Results for films with (001) faces: surface energy and electron affinity

For 17 films with (001) faces, I calculated the surface energy and electron affinity with PBEsol in Quantum ESPRESSO, and the results are in the table below.

| crystal | crystal structure | film | surface energy (J/m²) | electron affinity (eV) |
|---|---|---|---|---|
| Ta2O5(001) | C2/c | 8.0 Å | 1.63 | 5.380 |
| Cd2P3I(001) | C2/c | 11.1 Å | 0.73 | 4.896 |
| MgC2(001) | I4/mmm | 14.1 Å | 1.08 | 4.809 |
| Li2PtF6(001) | P4_2/mnm | 18.3 Å | 0.33 | 4.592 |
| ZnO(001) | rock salt | 6.4 Å | 0.76 | 4.377 |
| HfTiO4(001) | C2/m | 14.5 Å | 0.94 | 3.933 |
| BiS2(001) | C2/m | 22.0 Å | 0.21 | 3.912 |
| RbTcO4(001) | I4_1/a | 6.5 Å | 0.13 | 3.786 |
| ScInN2(001) | I4_1/amd | 6.8 Å | 1.11 | 3.773 |
| Mg2ZnO3(001) | C2/m | 11.3 Å | 1.43 | 3.650 |
| CaTe(001) | rock salt | 18.9 Å | 0.36 | 3.168 |
| MnF2(001) | rutile | 8.3 Å | 0.61 | 2.792 |
| PbF2(001) | P4_12_12 | 10.0 Å | 0.34 | 2.449 |
| ZrO2(001) | P4_2/mnm | 4.8 Å | 2.17 | 2.139 |
| NaBr(001) | rock salt | 8.9 Å | 0.15 | 2.133 |
| BeO(001) | P4_2/mnm | 4.0 Å | 2.00 | 1.944 |
| Cs3HF2(001) | Immm | 19.2 Å | 0.27 | 0.660 |

No clear link shows up between the electron affinity and the surface energy in this set. Looking at surface energy, ZrO2(001) comes out highest at 2.17 J/m² and RbTcO4(001) lowest at 0.13 J/m².